**Tabulated degree of spin polarisation near the Fermi level, density of states near the Fermi level, net spin moment per atom and formation energy for crystals that contain iron**

The table that follows gives calculated values of degree of spin polarisation near the Fermi level, density of states near the Fermi level, net spin moment per atom and formation energy for 16 crystals that contain iron. All calculations were run in VASP with PBEsol.

| crystal | structure | degree of spin polarisation (%) | DOS within 0.2 eV of the Fermi level (states/eV per atom) | net moment per atom (μB) | formation energy (eV/atom) |
|---|---|---|---|---|---|
| VFeB8 | P2/m | 23.1 | 0.26 | 0.018 | -0.3130 |
| In6FeMo | C2/m | 45.5 | 0.58 | 0.308 | 0.2997 |
| Li2FeCuO4 | I-4m2 | 27.4 | 0.56 | 0.476 | -1.4199 |
| Zn2Fe3Co3C2 | P4mm | 69.3 | 0.73 | 0.516 | -0.0548 |
| SrFe2SnO6 | Fm-3m | 6.2 | 0.36 | 0.622 | -1.6454 |
| FeNiSb | P-62m | 59.5 | 0.89 | 0.694 | 0.0947 |
| Zn4Fe3 | C2/m | 34.1 | 0.61 | 0.912 | 0.0551 |
| ScHfFe4 | F-43m | 19.2 | 0.78 | 0.958 | -0.3378 |
| MnFeNi5Pt | Pmm2 | 24.0 | 0.80 | 1.198 | -0.1289 |
| Mn5FeSn2 | Amm2 | 19.2 | 0.81 | 1.215 | 0.0794 |
| Fe2CoPd5 | P4/mmm | 55.9 | 0.71 | 1.219 | -0.0397 |
| Fe2Ni3Pt | P4/mmm | 53.5 | 1.06 | 1.227 | -0.0311 |
| Fe3Pd4Pt | Pmmm | 61.5 | 0.82 | 1.328 | -0.0574 |
| DyFeNi4 | P-6m2 | 72.6 | 1.71 | 1.447 | -0.2410 |
| FeCo4Ni | P3m1 | 54.3 | 0.93 | 1.550 | 0.0154 |
| MnFe6Pd | P4/mmm | 7.9 | 1.16 | 2.135 | 0.1141 |

At the upper end of the density of states near the Fermi level values stands DyFeNi4 with 1.71 states/eV per atom. The lower end is held by VFeB8, with 0.26 states/eV per atom. A larger net spin moment per atom generally goes along with a higher density of states near the Fermi level in this table. A comparison of Fe2CoPd5 with FeNiSb runs the other way. With 1.219 μB against 0.694 μB, the net spin moment per atom of Fe2CoPd5 is larger, while its density of states near the Fermi level, 0.71 states/eV per atom against 0.89 states/eV per atom, is lower.